## Computed mean nearest-neighbour distance, maximum zone-centre phonon frequency without LO shift, formation energy and minimum optical phonon frequency of selected crystals of space group P4mm

For 14 crystals of space group P4mm, we calculated the mean nearest-neighbour distance, maximum zone-centre phonon frequency without LO shift, formation energy and minimum optical phonon frequency with SevenNet-l3i5, using SevenNet, and collect the results in the following table.

| crystal | mean nearest-neighbour distance (Å) | max. phonon at Γ, no LO shift (cm⁻¹) | formation energy (eV/atom) | min. optical phonon at Γ (cm⁻¹) |
|---|---|---|---|---|
| SmB5C | 1.80 | 1328.1 | -0.296 | 112 |
| ZrTiSn2O6 | 2.01 | 780.4 | -2.324 | -91 |
| VSi2BiS2 | 2.58 | 325.9 | -0.124 | -72 |
| AuSbO2 | 2.19 | 464.8 | -0.441 | 32 |
| ZrSnO3 | 2.12 | 575.1 | -2.361 | -122 |
| HfNbPb2O6 | 2.16 | 671.9 | -2.222 | -62 |
| CdFeCoPb | 2.75 | 173.4 | 0.463 | 76 |
| MnAlCoCu | 2.50 | 362.7 | -0.182 | 164 |
| AlAgPtIr | 2.67 | 380.6 | -0.282 | 65 |
| Al3NiPtIr | 2.57 | 385.1 | -0.871 | 39 |
| CuBiO2 | 2.12 | 345.7 | -0.730 | 101 |
| Hf2V2SiGe | 2.62 | 341.7 | -0.689 | 86 |
| TiPbTeO2 | 2.24 | 391.2 | -1.659 | 53 |
| Co8Sb3As | 2.45 | 261.9 | -0.031 | -38 |

Looking down the table, one sees that the maximum zone-centre phonon frequency without LO shift mostly runs opposite to the formation energy: crystals with a higher formation energy usually have a lower maximum zone-centre phonon frequency without LO shift. The trend does not hold for SmB5C and TiPbTeO2. Although SmB5C has the higher formation energy of the two (-0.296 eV/atom against -1.659 eV/atom), its maximum zone-centre phonon frequency without LO shift is higher than that of TiPbTeO2 (1328.1 cm⁻¹ against 391.2 cm⁻¹). The frequencies below zero in the table are imaginary frequencies, written with a minus sign by convention. They tell us that the structure is not stable in the form in which it was computed.